Computed values of minimum direct gaps, crystals that contain chlorine

Listed below are the minimum direct gaps of 9 crystals that contain chlorine, as calculated with HSE06+D3(BJ) in VASP. The atomic positions and cell shapes were relaxed with PBE first. The mean atomic mass in the table is not a calculated result. It follows directly from the formula.

| crystal | structure | mean atomic mass (u) | minimum direct gap (eV) |
|---|---|---|---|
| Rb2AgBiCl6 | P4/mmm | 70 | 0.6 |
| GaAgSbCl | R3m | 84 | 1.2 |
| CuCl | zinc blende | 49 | 2.3 |
| CuCl | wurtzite | 49 | 2.4 |
| Rb2BrCl | P4/mmm | 72 | 5.4 |
| K2BrCl | P4/mmm | 48 | 5.4 |
| Cs2BrCl | P4/mmm | 95 | 5.6 |
| CsCl | rock salt | 84 | 6.1 |
| NaCl | rock salt | 29 | 6.4 |

There is no clear connection between the minimum direct gap and the mean atomic mass of these crystals.